Calculations with LDA in CP2K 2026.2 were carried out for 10 films that contain silicon, and the resulting density of states near the Fermi level and net spin moment per atom are tabulated below. Before the values were computed, the structures were relaxed with PBEsol.

```
crystal,crystal structure,film,DOS within 0.2 eV of the Fermi level (states/eV per atom),net moment per atom (μB)
MnAl2Si(10-10),P6_3/mmc,10.3 Å,0.9,0.00
ZrCoNiSi2(100),I-4m2,7.4 Å,0.8,0.00
CoNiSi2(110),Pmm2,8.6 Å,0.6,0.00
Ti2VSi3(010),Amm2,3.7 Å,1.2,0.00
VSi2(0001),P6_222,8.4 Å,0.8,0.16
Fe5Si2Ge3(10-10),–,"7 Å, Si at the surface",0.7,0.81
MnCdCoSi(110),P4mm,7.8 Å,0.7,0.82
LaMn2Si2(101),I4/mmm,7.4 Å,0.8,0.90
Co3Si(0001),P6_3/mmc,3.9 Å,1.2,1.03
Mn2CdSi(110),P4/mmm,7.7 Å,0.7,1.35
```

The density of states near the Fermi level and the net spin moment per atom appear to vary independently of each other in this set.